The table below lists the band gap, effective electron mass and effective hole mass of 10 crystals that contain gallium, calculated with PBEsol in the unnamed plane-wave code. No calculation was needed for the mean atomic mass, which followed from the formula. No conclusion was drawn on whether all listed crystals could be made, since calculations of this kind did not address that, and some were hypothetical.

| crystal | structure | band gap (eV) | electron mass (mₑ) | hole mass (mₑ) | mean atomic mass (u) |
|---|---|---|---|---|---|
| AlGaIn2As3P | Cm | 0.449 | 0.040 | 0.093 | 72.8 |
| Al2Ga3InAs6 | P31m | 0.408 | 0.043 | 0.112 | 69.0 |
| Al2Ga2Sb3As | Cm | 0.334 | 0.049 | 0.100 | 79.2 |
| Y3Ga2InN6 | Cm | 1.257 | 0.173 | 0.626 | 50.4 |
| GaAlN2 | P-6m2 | 1.862 | 0.215 | 0.445 | 31.2 |
| ScGaIn2N4 | R-3m | 1.168 | 0.286 | 0.442 | 50.0 |
| Y3ScGa2N6 | Cm | 1.737 | 0.289 | 1.105 | 44.6 |
| Y2ScGaN4 | R-3m | 0.503 | 0.305 | 0.548 | 43.6 |
| LuGaO3 | R-3c | 3.787 | 0.373 | 1.076 | 58.5 |
| Ga3B2P5 | R3m | 0.406 | 0.425 | 0.261 | 38.6 |

LuGaO3 came out with the largest band gap, 3.787 eV. At the other end, Al2Ga2Sb3As gave 0.334 eV. A larger band gap mostly went together with a larger effective hole mass. AlGaIn2As3P and Ga3B2P5 went against this trend. AlGaIn2As3P had the larger band gap of the two (0.449 eV against 0.406 eV), yet its effective hole mass was smaller: 0.093 mₑ against 0.261 mₑ. Another departure from the tendency was recorded for GaAlN2 against Y3Ga2InN6. Although GaAlN2 had the larger band gap of the two (1.862 eV versus 1.257 eV), its effective hole mass was smaller than that of Y3Ga2InN6 (0.445 mₑ versus 0.626 mₑ). Of the entries, 3 contain arsenic. Their mean band gap was 0.397 eV, against 1.531 eV for the others.